### Maximum atomic spin moments of crystals that contain oxygen

The table holds maximum atomic spin moments for 17 crystals that contain oxygen. The values come from PBE calculations run in SIESTA 5.4.2. Unlike the other columns, the mean atomic mass needs no calculation beyond the formula.

\begin{tabular}{lrrr}
\hline
crystal & structure & mean atomic mass (u) & max. spin moment of an atom (μB) \\
\hline
NbVO4 & P-4m2 & 35 & 1.7 \\
Zn2CuO3 & C2 & 40 & 0.0 \\
Ca2ZrFeO6 & Fm-3m & 32 & 1.7 \\
Ba3SrMn4O12 & P-3m1 & 46 & 2.7 \\
Ba2TaMnO6 & P4/mmm & 61 & 3.7 \\
Li2Ta3MnO8 & R3m & 53 & 4.4 \\
Li2NbNi3O8 & P6\_3mc & 29 & 0.7 \\
Ba2NaRuO6 & Fm-3m & 49 & 0.4 \\
ZnNiO2 & P1 & 39 & 1.4 \\
CaCoSO & Pmmm & 37 & 1.8 \\
TiFe2O5 & Cmcm & 30 & 4.0 \\
BaCaRuO4 & I4mm & 49 & 0.5 \\
MnNiO2 & P2/m & 36 & 4.2 \\
YTiO3 & Pnma & 37 & 0.8 \\
Fe2SiO4 & spinel & 29 & 3.6 \\
CaIrO3 & Cmcm & 56 & 0.4 \\
YVO3 & Pnma & 38 & 1.8 \\
\hline
\end{tabular}

Maximum atomic spin moment ranges from 0.0 μB for Zn2CuO3 to 4.4 μB for Li2Ta3MnO8. Sorting by maximum atomic spin moment gives no recognisable order in mean atomic mass.